**Calculated values of distance to the site's neighbours, maximum atomic spin moment and change in volume per atom across point defects in crystals that contain arsenic**

The table lists the distance to the site's neighbours, maximum atomic spin moment and change in volume per atom of 6 point defects in crystals that contain arsenic. We calculate all values with r2SCAN in VASP.

```
crystal   crystal structure                      defect  mean distance to neighbours (Å)  max. spin moment of an atom (μB)  change in volume (%)
Al4As3P               P-43m  Pb-doped, cell of 32 atoms                            2.744                               0.1                  2.62
CdAs2                I4_122  Pb-doped, cell of 24 atoms                            2.899                               0.2                  1.91
Na3AsSe3                R3c  Si-doped, cell of 28 atoms                            2.280                               0.2                  0.49
AlGa4As5                R3m  Fe-doped, cell of 30 atoms                            2.428                               3.6                 -0.10
Al3As2P                P3m1  Fe-doped, cell of 24 atoms                            2.408                               3.6                 -0.18
In2AsP                 P3m1  Fe-doped, cell of 36 atoms                            2.411                               3.6                 -1.42
```

Of all entries, Pb-doped Al4As3P shows the largest change in volume per atom, at 2.62 %, while Fe-doped In2AsP shows the smallest change in volume per atom, at -1.42 %. The maximum atomic spin moment and the change in volume per atom run in opposite directions: where the maximum atomic spin moment is larger, the change in volume per atom is usually smaller.